The shear modulus and bulk modulus given below for 10 crystals that contain hafnium come from calculations with MACE-MPA-0 in MACE 0.3.16. The mean atomic mass listed in the table is taken from the formula rather than from the calculations.

\begin{tabular}{lrrrr}
\hline
crystal & structure & mean atomic mass (u) & shear modulus (GPa) & bulk modulus (GPa) \\
\hline
Hf5C4N & R-3m & 95.45 & 196 & 279.15 \\
Hf4ZnAl6Ag & C2/m & 87.43 & 84 & 138.33 \\
ZrHf4C4N & R3m & 86.72 & 194 & 279.75 \\
HfTaNbC3 & I4mm & 81.40 & 213 & 323.24 \\
HfSi2 & Fddd & 78.22 & 87 & 143.94 \\
ZrHfCN & Pmn2\_1 & 73.93 & 147 & 252.27 \\
BaCaHf2O6 & Pmm2 & 63.04 & 72 & 143.79 \\
Zr3HfC2N2 & Cmmm & 63.02 & 187 & 269.25 \\
ZrHfVN3 & Imm2 & 60.45 & 124 & 241.97 \\
HfSiN2O & P2\_1 & 50.12 & 33 & 53.52 \\
\hline
\end{tabular}

- Of all the crystals listed, HfTaNbC3 has the highest shear modulus (213 GPa) and HfSiN2O the lowest (33 GPa).
- The bulk modulus tends to follow the shear modulus, being higher for most crystals whose shear modulus is higher.
- A counterexample is Hf5C4N, whose shear modulus (196 GPa) is higher than that of ZrHf4C4N (194 GPa) but whose bulk modulus (279.15 GPa) is lower than the value for ZrHf4C4N (279.75 GPa).